This page gives calculated density and volume per atom for 10 crystals that contain lead. The calculations were done in VASP at the mBEEF level. Keep in mind that the mean atomic mass is worked out from the formula alone.

```
crystal,mean atomic mass (u),density (g/cm³),volume per atom (Å³)
HgPbSe2 (P-4m2),141.43,6.8,34.68
BaPb3 (Cu3Au type),189.73,9.5,32.99
Sn2PbSe3 (P-3m1),113.59,6.7,28.02
SiPbO4 (I-4),49.88,4.5,18.21
Nb6AlPb (Pm-3),98.95,9.2,17.88
BaSrPb2O6 (Imm2),73.53,7.9,15.54
PbTiO3 (P4mm),60.61,7.2,13.99
PbO2 (Pa-3),79.73,10.2,13.01
TaFePb2O6 (P4/mmm),74.72,9.6,12.90
Al2SnPbO6 (P4/mmm),47.59,7.6,10.34
```

On the whole, the volume per atom and the mean atomic mass go up together: a larger volume per atom tends to come with a higher mean atomic mass. The trend breaks for SiPbO4 and PbO2. SiPbO4 has a volume per atom of 18.21 Å³ and PbO2 one of 13.01 Å³, yet the mean atomic mass is 49.88 u for SiPbO4 and 79.73 u for PbO2, so lower for SiPbO4. Keep in mind that these calculations say nothing about whether every crystal here can be made. Some are known only on paper.